## Calculated minimum direct gaps for crystals that contain arsenic

This entry gives minimum direct gaps for 7 crystals that contain arsenic. The values come from r2SCAN calculations in VASP 6.6.1. Relaxation of the structures was done earlier, with PBEsol. Mean atomic mass comes from the formula alone, not from the calculations.

| crystal | minimum direct gap (eV) | mean atomic mass (u) |
|---|---|---|
| Ba2LaAsO6 (Fm-3m) | 4.4 | 58.4 |
| AlB2AsP2 (Imm2) | 0.5 | 30.9 |
| AlInAsP (P3m1) | 1.7 | 61.9 |
| Al5GaAs6 (P31m) | 2.0 | 54.5 |
| Na2Mg2SbAs (Pmma) | 1.6 | 48.5 |
| Ga2In2As3P (R3m) | 0.4 | 78.1 |
| LiCr4AsO8 (I-4m2) | 1.9 | 29.8 |

Sorting by mean atomic mass does not put the minimum direct gap in any clear order. Mean minimum direct gap: 0.9 eV for the 3 crystals that contain phosphorus, 2.5 eV for the rest.